Minimum direct gap and effective hole mass in crystals that contain zirconium

For 8 crystals that contain zirconium, minimum direct gap and effective hole mass were calculated with PBE, using GPAW 26.7.0. The results are collected below. Mean atomic masses are taken from the formulas, not from the calculations.

| crystal | structure | mean atomic mass (u) | minimum direct gap (eV) | hole mass (mₑ) |
|---|---|---|---|---|
| ZrSi5N8 | Pm | 24.6 | 2.7 | 1.221 |
| ZrSiGe4N8 | C2/m | 37.3 | 0.7 | 0.390 |
| NaLaZr2O6 | I-42m | 44.0 | 3.7 | 1.279 |
| ZrSO | P2_13 | 46.4 | 3.1 | 0.655 |
| Zr5SnN8 | R-3m | 49.1 | 1.4 | 0.624 |
| Zr3Sn3N8 | Imm2 | 53.0 | 1.0 | 0.706 |
| ZrHfN2F2 | P-4m2 | 56.0 | 3.6 | 1.550 |
| Ba3Zr2HfO9 | P-3m1 | 61.1 | 3.5 | 1.225 |

For most crystals, the larger the effective hole mass, the larger the minimum direct gap. ZrSi5N8 and ZrSO go against this. ZrSi5N8 has the larger effective hole mass (1.221 mₑ against 0.655 mₑ), yet its minimum direct gap, 2.7 eV, is smaller than that of ZrSO, 3.1 eV.